**The effective hole mass and band gap of crystals that contain lithium**

For 6 crystals that contain lithium, the effective hole mass and band gap were calculated with LDA (VWN) using FLEUR and are given below. The crystal structures were relaxed beforehand with PBE.

```
crystal     structure  hole mass (mₑ)  band gap (eV)
LiAlO2           R-3m            1.76            6.1
Li3Al2GaO6       C2/m            1.36            4.9
Li2NbBiO6         R-3            2.03            1.2
Li6HgO4      P4_2/nmc            2.04            1.8
LiCuS        P6_3/mmc            0.26            0.7
Li6CdO4      P4_2/nmc            1.63            2.7
```

Among these crystals, the effective hole mass of Li6HgO4 is largest, at 2.04 mₑ. That of LiCuS is smallest, at 0.26 mₑ. Knowing the effective hole mass of a crystal in this table says little about its band gap.